Work function and density of states near the Fermi level for films with (001) faces that contain boron, as calculated

The following table holds 10 films with (001) faces that contain boron. For each of them the work function and density of states near the Fermi level were calculated with PBE, and the program used was VASP. The crystal structures used here had been relaxed beforehand with PBEsol.

```
crystal        crystal structure                     film  work function (eV)  DOS within 0.2 eV of the Fermi level (states/eV per atom)
TiB(001)                    Pnma                    6.8 Å               3.633                                                       0.81
NbB(001)                    Cmcm                    4.7 Å               3.667                                                       0.38
AlMoB(001)                  Cmcm                    6.2 Å               4.414                                                       0.68
Fe2MoB4(001)                   –  12 Å, Fe at the surface               4.561                                                       0.49
FeB(001)                    Pnma                    4.0 Å               4.766                                                       0.39
MnB(001)                    Pnma                    8.1 Å               4.799                                                       0.63
FeOsMoB4(001)                  –  12 Å, Os at the surface               5.186                                                       0.47
NiB(001)                    Cmcm                    8.9 Å               5.214                                                       0.29
YB12(001)                  Fm-3m                   11.2 Å               5.298                                                       0.17
ZrB12(001)                 Fm-3m                    7.4 Å               5.353                                                       0.22
```

Of all the crystals in the table, TiB(001) has the highest density of states near the Fermi level, 0.81 states/eV per atom, and YB12(001) the lowest, 0.17 states/eV per atom. Crystals with a larger work function mostly have a lower density of states near the Fermi level. MnB(001) and NbB(001) go against the tendency. Although the work function of MnB(001) is larger (4.799 eV versus 3.667 eV), its density of states near the Fermi level is higher than that of NbB(001) (0.63 states/eV per atom versus 0.38 states/eV per atom).